# Calculated mean nearest-neighbour distance, density and formation energy for crystals of space group P-62m

We ran HSE06 calculations in the unnamed code for 13 crystals of space group P-62m, and the table gives their mean nearest-neighbour distance, density and formation energy. The mean atomic mass needs no calculation, since the formula already fixes it.

| crystal | mean nearest-neighbour distance (Å) | mean atomic mass (u) | density (g/cm³) | formation energy (eV/atom) |
|---|---|---|---|---|
| Pt5Mo | 2.749 | 178.6 | 19.69 | -0.20 |
| Hf5TiTe6 | 2.851 | 142.2 | 10.33 | -0.81 |
| Zr3Ti3SiGe2 | 2.670 | 65.6 | 6.13 | -0.89 |
| Mg6SeS5 | 2.587 | 32.1 | 2.95 | -1.53 |
| ZrRuSi | 2.566 | 73.5 | 7.79 | -1.10 |
| Cd6SeS5 | 2.717 | 76.1 | 6.01 | -0.60 |
| Ti3Nb3SiGe2 | 2.587 | 66.2 | 6.85 | -0.72 |
| Pt2Si | 2.416 | 139.4 | 16.07 | -0.81 |
| Ca6SeS5 | 2.860 | 40.0 | 2.77 | -2.22 |
| Zn6SeS5 | 2.510 | 52.6 | 5.14 | -0.62 |
| Ti3Ta3SiGe2 | 2.581 | 95.5 | 9.95 | -0.63 |
| Zr3Al3Cu2Pd | 2.613 | 65.3 | 6.41 | -0.63 |
| NbMoSi | 2.551 | 72.3 | 7.92 | -0.65 |

The mean nearest-neighbour distance ranges from 2.416 Å for Pt2Si up to 2.860 Å for Ca6SeS5. Sorting the crystals by density leaves the mean nearest-neighbour distances without a clear trend.

Keep in mind that these calculations say nothing about whether every crystal here can actually be made. Some exist only on paper.